### Results for point defects in crystals that contain gallium: maximum atomic spin moment, outward shift of the neighbours and maximum shift of a host atom

We computed the maximum atomic spin moment, outward shift of the neighbours and maximum shift of a host atom of 11 point defects in crystals that contain gallium at the PBEsol level in Quantum ESPRESSO, and the table gathers the values.

| crystal | crystal structure | defect | max. spin moment of an atom (μB) | mean outward shift of neighbours (Å) | max. shift of a host atom (Å) |
|---|---|---|---|---|---|
| MnGaCo2 | Heusler | Co-on-Ga antisite, cell of 32 atoms | 2.66 | -0.1 | 0.057 |
| Ga3InO6 | R3 | Ga vacancy (site 2 of 3), cell of 39 atoms | 0.33 | 0.2 | 0.204 |
| GaAl3N4 | P-43m | Al vacancy, cell of 31 atoms | 0.44 | 0.2 | 0.211 |
| ScGa2InO6 | P-3m1 | Ga vacancy, cell of 29 atoms | 0.45 | 0.1 | 0.212 |
| GaN | wurtzite | Ga vacancy, cell of 35 atoms | 0.47 | 0.2 | 0.215 |
| GaAlN2 | Pmc2_1 | Al vacancy, cell of 31 atoms | 0.45 | 0.2 | 0.223 |
| SrLaGaO4 | I4mm | Ga vacancy, cell of 34 atoms | 0.29 | 0.1 | 0.225 |
| AlGa2InO6 | R3 | Al vacancy, cell of 39 atoms | 0.30 | 0.2 | 0.235 |
| AlGaB4N6 | Pm | B vacancy (site 3 of 4), cell of 23 atoms | 0.29 | 0.2 | 0.254 |
| AlGaIn2O6 | P-6m2 | In vacancy, cell of 29 atoms | 0.30 | 0.2 | 0.269 |
| AlGaInP3 | Imm2 | In vacancy, cell of 29 atoms | 0.12 | -0.4 | 0.437 |

At the top end of the maximum atomic spin moment values sits the Co-on-Ga antisite in MnGaCo2 with 2.66 μB. At the bottom end is the In vacancy in AlGaInP3 with 0.12 μB. Broadly, where the maximum atomic spin moment is larger, the maximum shift of a host atom is smaller. One exception is given by the Ga vacancy in GaN and the Ga vacancy in Ga3InO6: the maximum atomic spin moment is larger for the Ga vacancy in GaN (0.47 μB) than for the Ga vacancy in Ga3InO6 (0.33 μB), while the maximum shift of a host atom is larger for the Ga vacancy in GaN (0.215 Å) than for the Ga vacancy in Ga3InO6 (0.204 Å).